# Calculated mean nearest-neighbour distance and surface energy for films that contain selenium

The table lists mean nearest-neighbour distance and surface energy for 7 films that contain selenium, all calculated with LDA in VASP.

```
crystal,crystal structure,film,mean nearest-neighbour distance (Å),surface energy (J/m²)
LiSbSe2(010),Cm,11.2 Å,2.60,0.3
CrCuSe2(11-20),R3m,5.5 Å,2.34,0.7
YAgSe2(11-20),P3m1,4.1 Å,2.58,0.6
Zn4CdSe5(100),I-4m2,6.0 Å,2.40,0.5
LuCoTeSe(11-20),P3m1,7.5 Å,2.45,1.0
Cd2SeS(110),P4/mmm,8.2 Å,2.67,0.4
Sb4Te3Se3(010),Cm,8.3 Å,2.68,0.4
```

Where the surface energy was higher, the mean nearest-neighbour distance was mostly smaller. The comparison of Sb4Te3Se3(010) with LiSbSe2(010) ran the other way. With 0.4 J/m² against 0.3 J/m², Sb4Te3Se3(010) had the higher surface energy, yet its mean nearest-neighbour distance of 2.68 Å was larger than the 2.60 Å of LiSbSe2(010). The largest mean nearest-neighbour distance was found for Sb4Te3Se3(010), at 2.68 Å. The smallest mean nearest-neighbour distance was that of CrCuSe2(11-20), at 2.34 Å.